The table lists 11 point defects in crystals that contain nitrogen. For each, it gives the maximum shift of a host atom and outward shift of the neighbours. All values were calculated with PET-OMat-S in UPET.

\begin{tabular}{lrrrr}
\hline
crystal & crystal structure & defect & max. shift of a host atom (Å) & mean outward shift of neighbours (Å) \\
\hline
NaLi3H8N4 & I-4 & H vacancy (site 2 of 2), cell of 31 atoms & 0.956 & 0.035 \\
YAl2InN4 & P-42m & Y vacancy, cell of 31 atoms & 0.168 & 0.078 \\
ScAl2N3 & P-3m1 & Al-on-Sc antisite, cell of 36 atoms & 0.158 & -0.062 \\
Sc2GaInN4 & R-3m & Sc vacancy, cell of 31 atoms & 0.127 & 0.116 \\
ZrTiN2 & P4/mmm & Zr vacancy, cell of 31 atoms & 0.121 & 0.013 \\
Ti3WN4 & P-3m1 & N vacancy (next to 6 Ti), cell of 31 atoms & 0.105 & 0.033 \\
NbCrN & P4/nmm & Cr-on-Nb antisite, cell of 24 atoms & 0.079 & -0.065 \\
W2MoN3 & P-6m2 & N vacancy (next to 6 W), cell of 23 atoms & 0.069 & -0.049 \\
Hf3N2 & R-3m & N vacancy, cell of 34 atoms & 0.057 & 0.043 \\
NbMoCN & P3m1 & Nb-on-Mo antisite, cell of 36 atoms & 0.044 & 0.025 \\
HfTi2NbN4 & P3m1 & Hf-on-Ti antisite (site 2 of 2), cell of 32 atoms & 0.037 & 0.036 \\
\hline
\end{tabular}

Compare the maximum shift of a host atom with the outward shift of the neighbours. No clear pattern appears. Among these crystals, the Sc vacancy in Sc2GaInN4 has the largest outward shift of the neighbours. The Cr-on-Nb antisite in NbCrN has the smallest one.